Calculations with MACE-MPA-0, run in MACE 0.3.16, supply the volume per atom and formation energy of the 8 crystals that contain antimony in the table.

\begin{tabular}{lrrr}
\hline
crystal & structure & volume per atom (Å³) & formation energy (eV/atom) \\
\hline
Y2BiSbO7 & Imma & 14.20 & -2.5357 \\
AlAg6Sb & Pmm2 & 18.65 & -0.0017 \\
AlIn3SbAs3 & R3m & 29.53 & -0.2368 \\
CaSbCN & R3m & 21.91 & -0.2594 \\
SiSb12O20 & I23 & 15.41 & -1.5631 \\
InSbSe3 & Immm & 26.48 & -0.1968 \\
Sr2YSbO6 & I4/m & 14.53 & -2.8298 \\
Fe2SbAsS2 & P-1 & 15.46 & -0.3833 \\
\hline
\end{tabular}

The volume per atom ranges from 14.20 Å³ for Y2BiSbO7 to 29.53 Å³ for AlIn3SbAs3. The formation energy and the volume per atom mostly rise together in this table. Compare AlAg6Sb with AlIn3SbAs3: the formation energy of AlAg6Sb, −0.0017 eV/atom, exceeds that of AlIn3SbAs3, −0.2368 eV/atom, yet the volume per atom of AlAg6Sb, 18.65 Å³, is smaller than the 29.53 Å³ of AlIn3SbAs3. A mean volume per atom of 14.71 Å³ characterizes the 3 crystals that contain oxygen, while the remaining crystals average 22.41 Å³.